Using SevenNet-l3i5 as implemented in SevenNet 0.13.0, the elastic constant C44, longitudinal speed of sound and Poisson's ratio of 14 crystals that contain calcium were calculated. The results are shown below. The mean atomic mass follows from the formula, so it is not a calculated result.

| crystal | structure | C44 (GPa) | mean atomic mass (u) | longitudinal speed of sound (km/s) | Poisson's ratio |
|---|---|---|---|---|---|
| Na3CaBiSe4 | P-43m | 5.0 | 70.4 | 3.190 | 0.389 |
| CaSn3 | Cu3Au type | 9.9 | 99.1 | 2.980 | 0.414 |
| CaZn3O4 | P3m1 | 12.3 | 37.5 | 5.535 | 0.399 |
| CaMg2Bi2 | P-3m1 | 14.3 | 101.3 | 3.105 | 0.337 |
| CaLiAlAu | F-43m | 15.2 | 67.7 | 3.396 | 0.381 |
| Ca3Ag2 | P4/mbm | 18.8 | 67.2 | 3.606 | 0.332 |
| RbKCa2F6 | Fm-3m | 19.6 | 31.9 | 5.291 | 0.259 |
| Ba4CaO5 | I4/m | 36.6 | 66.9 | 4.682 | 0.271 |
| Ca2Ti2O5 | P4/mmm | 41.6 | 28.4 | 7.438 | 0.293 |
| BaCaRu2O6 | P4/mmm | 50.8 | 47.6 | 6.041 | 0.347 |
| Ca2TiNbO6 | P4/mmm | 52.0 | 31.7 | 8.044 | 0.316 |
| CaSn2PbO6 | P4/mmm | 65.0 | 58.1 | 5.958 | 0.273 |
| Ca3Hf4SnO12 | Im-3 | 79.1 | 57.2 | 6.242 | 0.286 |
| CaLaAlO4 | I4mm | 89.2 | 38.6 | 6.980 | 0.293 |

At 89.2 GPa, the elastic constant C44 of CaLaAlO4 is the highest listed here. The lowest value, 5.0 GPa, is that of Na3CaBiSe4. As a rule, though with some exceptions, the crystals with the higher elastic constants C44 also have the higher longitudinal speeds of sound.

Not every pair follows the pattern. For Ca3Ag2 and CaZn3O4, the elastic constants C44 are 18.8 GPa and 12.3 GPa, so Ca3Ag2 has the higher elastic constant C44, yet the longitudinal speeds of sound are 3.606 km/s and 5.535 km/s, and the longitudinal speed of sound of Ca3Ag2 is the lower one. Among the 8 crystals that contain oxygen, the elastic constant C44 averages 53.3 GPa, while the others average 13.8 GPa.